**Crystals of space group R3m: mean nearest-neighbour distance and basal-plane product of resistivity and mean free path**

For 10 crystals of space group R3m, mean nearest-neighbour distance and basal-plane product of resistivity and mean free path were calculated with PBEsol using VASP. The results are given below.

```
crystal   mean nearest-neighbour distance (Å)  basal-plane product of resistivity and mean free path (×10⁻¹⁶ Ω m²)
NbSiC2                                   1.95                                                                14.73
Al2CuAg2                                 2.64                                                                10.35
CoCuPt2                                  2.55                                                                 5.82
HfVWC2                                   2.12                                                                15.37
AlCoCu2                                  2.47                                                                 8.61
ZrNbMoC2                                 2.18                                                                16.93
TiCuRu2                                  2.63                                                                 5.63
NiCu2Ag                                  2.51                                                                 7.13
TiWC                                     2.09                                                                13.44
FeNi2Cu                                  2.46                                                                 5.92
```

The data show a tendency for mean nearest-neighbour distance to decrease as basal-plane product of resistivity and mean free path increases: entries with a larger basal-plane product of resistivity and mean free path mostly have a smaller mean nearest-neighbour distance. Al2CuAg2 and FeNi2Cu do not follow this tendency. Al2CuAg2 has the larger basal-plane product of resistivity and mean free path (10.35 ×10⁻¹⁶ Ω m² against 5.92 ×10⁻¹⁶ Ω m²), but its mean nearest-neighbour distance is larger (2.64 Å against 2.46 Å).